## Calculated values of surface energy and work function across films that contain nickel

For 14 films that contain nickel, the table reports the surface energy and work function. All entries come from PBE calculations that we run in GPAW.

\begin{tabular}{lrrrr}
\hline
crystal & crystal structure & film & surface energy (J/m²) & work function (eV) \\
\hline
InNiAuSn(11-20) & P3m1 & 6.3 Å & 0.82 & 4.403 \\
SrCoNiAs2(100) & I-4m2 & 6.0 Å & 0.88 & 3.810 \\
Ga4Ni3(001) & C2/m & 4.6 Å & 1.02 & 4.384 \\
NiH(001) & rock salt & 9.3 Å & 1.24 & 4.830 \\
Ga3Ni2(0001) & P-3m1 & 4.9 Å & 1.27 & 4.590 \\
MnNiAs(110) & half-Heusler & 6.0 Å & 1.30 & 4.450 \\
YNi2Ge2(100) & I4/mmm & 4.1 Å & 1.34 & 4.283 \\
NiSi(010) & Pmmn & 9.9 Å & 1.60 & 4.886 \\
Al2CoNi(100) & P2\_1 & 9.2 Å & 1.79 & 4.546 \\
FeNi(101) & P4/mmm & 8.2 Å & 2.15 & 4.901 \\
Ni2B(101) & I4/mcm & 4.9 Å & 2.21 & 4.950 \\
Fe2CoNiB2(110) & Fmm2 & 3.6 Å & 2.34 & 4.410 \\
CoNiB2(010) & Amm2 & 5.8 Å & 2.75 & 4.942 \\
NiRe3(0001) & P6\_3/mmc & 8.7 Å & 2.84 & 5.322 \\
\hline
\end{tabular}

The largest work function belongs to NiRe3(0001) (5.322 eV) and the smallest work function to SrCoNiAs2(100) (3.810 eV). A larger work function mostly goes with a higher surface energy in this set. Compared with Fe2CoNiB2(110), NiH(001) has a larger work function (4.830 eV against 4.410 eV), yet a lower surface energy (1.24 J/m² against 2.34 J/m²), contrary to the trend. With almost equal work function, 4.450 eV for MnNiAs(110) and 4.410 eV for Fe2CoNiB2(110), the two crystals still differ clearly in surface energy: 1.30 J/m² against 2.34 J/m².